We calculated the Fermi velocity, density and formation energy of 15 crystals of three elements with PBEsol as implemented in Quantum ESPRESSO 7.5, and the values are collected in the table.

```
crystal	mean Fermi velocity (×10⁵ m/s)	density (g/cm³)	formation energy (eV/atom)
InBAs2 (P3m1)	4.25	5.66	0.275
ZnNiRu2 (P4/mmm)	3.12	10.74	0.205
HgGeSb2 (R3m)	4.97	6.77	0.165
Co2RhRu (P4/mmm)	3.60	11.26	0.153
Al2NiW (Heusler)	4.03	9.10	-0.004
HfInAg2 (Heusler)	7.09	11.40	-0.104
ZnNi2Cu (Heusler)	5.95	9.22	-0.123
AlCu2Ru (F-43m)	5.15	8.54	-0.141
VNi2Sn (Heusler)	2.26	9.00	-0.141
VZn2Al (P4/mmm)	4.45	6.41	-0.163
ZnNiPd2 (P4/mmm)	2.79	10.69	-0.278
V2TeSe (P-6m2)	1.83	6.88	-0.284
Hf2ZnSi (P4/mmm)	4.94	10.86	-0.349
Mg2ZnPd (P4/mmm)	10.56	5.68	-0.407
V2SeS (P-6m2)	3.09	6.39	-0.815
```

The Fermi velocity and the formation energy did not show any consistent trend with respect to each other in this set. Grouping the crystals showed that the 4 that contain vanadium had an average Fermi velocity of 2.91 ×10⁵ m/s, while the remaining ones had an average of 5.13 ×10⁵ m/s. With 4.97 ×10⁵ m/s and 4.94 ×10⁵ m/s, HgGeSb2 and Hf2ZnSi hardly differed in Fermi velocity. Their formation energy, however, was 0.165 eV/atom and -0.349 eV/atom.